# Net spin moment per atom, density of states near the Fermi level and degree of spin polarisation near the Fermi level for crystals that contain silver

VASP was used with LDA to calculate the net spin moment per atom, density of states near the Fermi level and degree of spin polarisation near the Fermi level of the 8 crystals that contain silver tabulated below. Geometry relaxation was done separately with PBEsol, and the resulting structures were used as they stood. Please note that the mean atomic mass is fixed by the formula alone and is not one of the calculated quantities.

```
crystal      structure  net moment per atom (μB)  mean atomic mass (u)  DOS within 0.2 eV of the Fermi level (states/eV per atom)  degree of spin polarisation (%)
Co2CuAg3Sn2      P-4m2                      0.02                    93                                                      0.742                             4.37
Co2CuAg3Sn2       Amm2                      0.24                    93                                                      0.853                            48.87
Co3Ag3Sn2         R-3m                      0.34                    92                                                      1.261                            65.38
Co2AgSn           Pmm2                      0.46                    86                                                      1.317                            58.49
Co2Cu3Ag            Pm                      0.47                    69                                                      0.895                            58.58
CoAg           WC type                      0.78                    83                                                      1.356                            76.28
Mn3Zn4Ag          Cmmm                      1.02                    67                                                      0.734                            44.21
Fe2CoAg           Cmmm                      1.69                    70                                                      0.696                            45.44
```

At 1.69 μB, the net spin moment per atom of Fe2CoAg is the largest in the table, whereas that of Co2CuAg3Sn2 (P-4m2), at 0.02 μB, is the smallest. On the whole, net spin moment per atom and mean atomic mass move in opposite directions: where the net spin moment per atom is larger, the mean atomic mass tends to be lower.

CoAg and Co2Cu3Ag go against this tendency. The net spin moment per atom of CoAg is larger (0.78 μB compared with 0.47 μB), but its mean atomic mass, at 83 u, is higher than the 69 u of Co2Cu3Ag. Taking only the 4 crystals that contain tin, the mean net spin moment per atom comes to 0.27 μB. The other crystals give a mean of 0.99 μB.